I ran 12 crystals that contain gallium through FLEUR at the LDA (VWN) level. The table gives their effective electron masses. Before these runs, the structures were relaxed with a different method, PBEsol. The mean atomic mass column comes straight from the formula, not from the calculations.

| crystal | electron mass (mₑ) | mean atomic mass (u) |
|---|---|---|
| GaN (wurtzite) | 0.18 | 42 |
| AlGa2InO6 (R3) | 0.25 | 38 |
| YGa2InO6 (R3) | 0.27 | 44 |
| YGa2InO6 (P-3m1) | 0.29 | 44 |
| GaBiO3 (P6_3/mmc) | 0.30 | 65 |
| Sc3GaN4 (R-3m) | 0.33 | 33 |
| LaAlGa2O6 (R3) | 0.33 | 40 |
| ScAlGaInO6 (R3) | 0.35 | 35 |
| LuGaO3 (R3c) | 0.36 | 59 |
| ScAlGa2O6 (R3) | 0.38 | 31 |
| GaInCu2O4 (P-3m1) | 0.47 | 47 |
| ScGaCu2O4 (P-3m1) | 0.47 | 38 |

There is no clear trend between effective electron mass and mean atomic mass in these crystals. Of these crystals, 4 contain scandium. Their mean effective electron mass is 0.38 mₑ, against 0.31 mₑ for the rest.